### Worked example: density of states near the Fermi level and Fermi velocity for crystals that contain titanium

This exercise uses calculated data for 9 crystals that contain titanium. The table gives density of states near the Fermi level and Fermi velocity, obtained with WC in FLEUR MaX-R8.1. The crystal structures were relaxed beforehand with PBE. Note on the mass column: it comes from the formula alone, not from the calculations.

| crystal | structure | DOS within 0.2 eV of the Fermi level (states/eV per atom) | mean Fermi velocity (×10⁵ m/s) | mean atomic mass (u) |
|---|---|---|---|---|
| TiPt | R-3m | 1.34 | 3.32 | 121 |
| TiNbN2 | P-6m2 | 0.63 | 2.43 | 42 |
| TiGa | P4/mmm | 0.73 | 4.15 | 59 |
| TiIrSi2 | P4/mmm | 0.54 | 4.17 | 74 |
| Ti2CN | P4/mmm | 0.32 | 5.93 | 30 |
| Ti3Sn | Cu3Au type | 1.43 | 1.98 | 66 |
| HfTiCN | P4/mmm | 0.29 | 6.71 | 63 |
| TiWN2 | P-3m1 | 0.22 | 4.13 | 65 |
| TiV | Cmmm | 2.07 | 2.96 | 49 |

Compare any two crystals in the table. In most cases, the one with the higher density of states near the Fermi level has the lower Fermi velocity. TiPt and TiNbN2 run against this tendency. Although TiPt has the higher density of states near the Fermi level (1.34 states/eV per atom, compared with 0.63 states/eV per atom for TiNbN2), its Fermi velocity of 3.32 ×10⁵ m/s is higher than the 2.43 ×10⁵ m/s of TiNbN2. Next, compare TiIrSi2 with TiWN2. This comparison also goes against the tendency. The density of states near the Fermi level is 0.54 states/eV per atom for TiIrSi2 and 0.22 states/eV per atom for TiWN2, so the density of states near the Fermi level of TiIrSi2 is higher. The Fermi velocity is 4.17 ×10⁵ m/s for TiIrSi2 and 4.13 ×10⁵ m/s for TiWN2. Thus the Fermi velocity of TiIrSi2 is higher than that of TiWN2. We now average the Fermi velocity over two groups. For the 4 crystals that contain nitrogen, the mean is 4.80 ×10⁵ m/s. For all others it is 3.32 ×10⁵ m/s.